# Table of maximum zone-centre phonon frequency without LO shift and minimum optical phonon frequency for crystals that contain tantalum

Calculations with r2SCAN+D3(BJ) in the unnamed code gave the maximum zone-centre phonon frequency without LO shift and minimum optical phonon frequency of the 9 crystals that contain tantalum shown below. The column of mean atomic mass derives from composition alone.

| crystal | mean atomic mass (u) | max. phonon at Γ, no LO shift (cm⁻¹) | min. optical phonon at Γ (cm⁻¹) |
|---|---|---|---|
| NaTaO2 (P6_3/mmc) | 59 | 683.6 | 62.60 |
| Ba2LaTaO6 (C2/m) | 69 | 790.8 | 64.72 |
| TaS2 (R3m) | 82 | 407.2 | 232.42 |
| TaBO4 (I4_1/amd) | 43 | 1011.5 | 157.45 |
| Sr2ScTaO6 (C2/c) | 50 | 848.2 | −57.71 |
| TaMoSe2S2 (P-6m2) | 83 | 400.4 | 22.81 |
| LiTaO3 (cubic perovskite) | 47 | 617.5 | −226.37 |
| TaAgO3 (cubic perovskite) | 67 | 565.0 | 32.83 |
| TaS2 (P6_3/mmc) | 82 | 407.7 | 20.15 |

The data give no clear trend of minimum optical phonon frequency with mean atomic mass. TaS2 (R3m) shows the highest minimum optical phonon frequency of the set, 232.42 cm⁻¹, and LiTaO3 the lowest, −226.37 cm⁻¹.

The phonon frequencies in this table follow the usual convention, with imaginary frequencies shown as negative numbers. Where these occur, the structure is unstable in its present form. It should be kept in mind that such calculations do not establish whether these crystals can all be made. Some exist only on paper.